We worked through 11 crystals that contain oxygen in GPAW 26.7.0, computing the elastic constant C44 and Debye temperature of each with LDA, and the results went into the table below.

| crystal | structure | C44 (GPa) | elastic Debye temperature (K) |
|---|---|---|---|
| CaGeO3 | cubic perovskite | 140.46 | 784.2 |
| SnSiO4 | I4_1md | 127.45 | 661.4 |
| AlCuO2 | R-3m | 39.90 | 635.3 |
| HfO2 | fluorite | 77.03 | 510.6 |
| CeO2 | fluorite | 67.71 | 488.1 |
| TaPbNO2 | P4/mmm | 97.98 | 459.8 |
| TiSiO4 | F-43m | 33.69 | 452.9 |
| ScTaO4 | I-4m2 | 32.00 | 432.1 |
| ScAlBi2O6 | R3 | 61.64 | 409.3 |
| La2YAlO6 | R-3 | 33.67 | 386.7 |
| InCuO2 | R-3m | 17.88 | 344.3 |

Of all the crystals, CaGeO3 had the highest Debye temperature, 784.2 K, and InCuO2 had the lowest Debye temperature, 344.3 K. Crystals whose Debye temperature was higher usually had an elastic constant C44 that was higher as well, with some exceptions. AlCuO2 and TaPbNO2 were among the cases that broke the trend. With 635.3 K, AlCuO2 had a Debye temperature that was higher than the 459.8 K of TaPbNO2, and still its elastic constant C44 of 39.90 GPa was lower than the 97.98 GPa of TaPbNO2. With almost equal Debye temperatures (459.8 K for TaPbNO2, 452.9 K for TiSiO4), the two still differed clearly in elastic constant C44, 97.98 GPa against 33.69 GPa.